This table gives the formation energy and maximum atomic spin moment of 10 crystals of space group P2_1/m. Every value was computed with PBE+U using VASP. Calculations like these say nothing about whether all the crystals can be made. Some of them exist only on paper.

| crystal | formation energy (eV/atom) | max. spin moment of an atom (μB) |
|---|---|---|
| GdIn4Ir | -0.370 | 6.93 |
| MnTl3CoO8 | -1.017 | 0.04 |
| Na4Li2NiO4 | -1.537 | 1.78 |
| Ni2AsP2O10 | -1.960 | 1.84 |
| V3AuO8 | -1.980 | 0.00 |
| LiMgCr3O7 | -2.266 | 2.87 |
| RbV3O8 | -2.372 | 0.00 |
| CrWO3F2 | -2.464 | 3.75 |
| LaV3O9 | -2.699 | 0.00 |
| BaSrCo2F8 | -3.268 | 2.78 |

Among all entries, GdIn4Ir shows the highest formation energy (-0.370 eV/atom) and BaSrCo2F8 the lowest (-3.268 eV/atom). Here, formation energy and maximum atomic spin moment show no consistent connection.